### Results for films that contain strontium: electron affinity and minimum direct gap

In VASP 6.6.1, we ran r2SCAN calculations on 17 films that contain strontium. The table holds the resulting electron affinity and minimum direct gap. The structures used here come from an earlier relaxation with PBEsol, not with the method of the present calculations.

\begin{tabular}{lrrrr}
\hline
crystal & crystal structure & film & electron affinity (eV) & minimum direct gap (eV) \\
\hline
Cs5Sr2Sb3(100) & I4/mmm & 11.7 Å & 1.61 & 0.543 \\
SrCuSb(11-20) & P6\_3/mmc & 6.7 Å & 3.34 & 0.581 \\
SrAl2Si2(11-20) & P-3m1 & 10.4 Å & 3.43 & 0.607 \\
Sr2Zn2SbAsF2(100) & – & 8 Å, Sb at the surface & 2.61 & 0.835 \\
SrCd2SbAs(11-20) & – & 9 Å, As at the surface & 3.03 & 0.856 \\
SrZn2Sb2(11-20) & P-3m1 & 6.7 Å & 3.21 & 0.966 \\
SrZn2SbAs(11-20) & P3m1 & 4.3 Å & 2.67 & 1.776 \\
SrCa4S5(11-20) & R-3m & 6.1 Å & 2.25 & 1.873 \\
BaSrO2(110) & P4/mmm & 10.7 Å & 0.75 & 2.353 \\
BaSrTiO4(100) & I4mm & 9.8 Å & 1.82 & 2.398 \\
SrS(001) & rock salt & 14.9 Å & 1.91 & 2.840 \\
SrO(001) & rock salt & 15.4 Å & 0.75 & 2.980 \\
Sr2Ca2H7Br(010) & – & 14 Å, Br at the surface & 2.50 & 3.833 \\
SrZrO3(100) & Pnma & 5.8 Å & 1.41 & 3.956 \\
SrHfO3(100) & I4/mcm & 5.7 Å & 1.31 & 4.383 \\
BaSrCl4(101) & P4/mmm & 12.3 Å & 1.61 & 5.832 \\
SrF2(311) & fluorite & 10.4 Å & 1.03 & 6.247 \\
\hline
\end{tabular}

The largest minimum direct gap in the table belongs to SrF2(311) and the smallest minimum direct gap to Cs5Sr2Sb3(100). In most cases, the crystals whose minimum direct gap is larger are those whose electron affinity is smaller. One exception is SrZn2SbAs(11-20), whose minimum direct gap of 1.776 eV is larger than the 0.543 eV of Cs5Sr2Sb3(100), whilst its electron affinity, 2.67 eV, is larger than 1.61 eV. If you split the table into the 6 crystals that contain antimony and the rest, the mean minimum direct gap is 0.926 eV for the first group and 3.391 eV for the second.